Calculated lattice parameter a, formation energy and density of crystals of space group Pmm2 that contain selenium

This step of the workflow collects the lattice parameter a, formation energy and density of 10 crystals of space group Pmm2 that contain selenium, each calculated with PBE+D3(BJ) using GPAW.

```
crystal     a (Å)  formation energy (eV/atom)  density (g/cm³)
WMo3Se2S6    3.18                      -0.920             6.35
W2SeS3       3.18                      -0.860             8.34
W3SnSe4S4    3.25                      -0.474             7.68
ReWMo2Se8    3.25                      -0.516             8.43
NbWSeS3      3.26                      -0.981             6.72
TiW2MoSe8    3.30                      -0.672             7.91
W3MoTe2Se6   3.33                      -0.460             9.12
HfWMo2Se8    3.35                      -0.710             7.97
AlAuTeSe     4.06                      -0.212             7.52
ZnCdTeSe     4.26                      -0.459             5.68
```

In this table, a higher formation energy mostly goes along with a larger lattice parameter a. This does not hold for W3SnSe4S4 and HfWMo2Se8. Although W3SnSe4S4 has the higher formation energy of the two (-0.474 eV/atom against -0.710 eV/atom), its lattice parameter a is smaller, at 3.25 Å against 3.35 Å. A further exception concerns W2SeS3 and NbWSeS3. W2SeS3 has the higher formation energy of the two (-0.860 eV/atom against -0.981 eV/atom), yet its lattice parameter a of 3.18 Å is smaller than the 3.26 Å of NbWSeS3.